Here we compare 8 films with (110) faces that contain molybdenum by their work function, density of states near the Fermi level and mean nearest-neighbour distance. All values come from calculations with PBEsol in VASP.

```
crystal,crystal structure,film,work function (eV),DOS within 0.2 eV of the Fermi level (states/eV per atom),mean nearest-neighbour distance (Å)
TaCo2Mo(110),Pmmm,6.5 Å,4.902,1.286,2.525
WMo3(110),P4/mmm,8.9 Å,4.793,0.815,2.649
WMo2(110),–,"9 Å, Mo at the surface",4.784,0.836,2.649
CoMoSi(110),half-Heusler,9.7 Å,4.758,0.762,2.310
TiMo(110),CsCl type,11.1 Å,4.651,1.358,2.650
Ta2Mo(110),–,"14 Å, Mo at the surface",4.526,1.168,2.693
NiMo(110),–,"11 Å, Ni at the surface",4.370,1.020,2.525
Ta3Mo3N4(110),P4mm,8.5 Å,3.606,0.576,2.081
```

The mean nearest-neighbour distance and the density of states near the Fermi level tend to rise together: a larger mean nearest-neighbour distance usually comes with a higher density of states near the Fermi level. WMo3(110) runs against this tendency: its mean nearest-neighbour distance is larger than that of TaCo2Mo(110) (2.649 Å against 2.525 Å), yet its density of states near the Fermi level is lower (0.815 states/eV per atom against 1.286 states/eV per atom). Although the mean nearest-neighbour distance of WMo2(110) (2.649 Å) almost equals that of TiMo(110) (2.650 Å), their densities of states near the Fermi level differ clearly: 0.836 states/eV per atom against 1.358 states/eV per atom. Of all entries, Ta2Mo(110) has the largest mean nearest-neighbour distance, at 2.693 Å, and Ta3Mo3N4(110) the smallest mean nearest-neighbour distance, at 2.081 Å.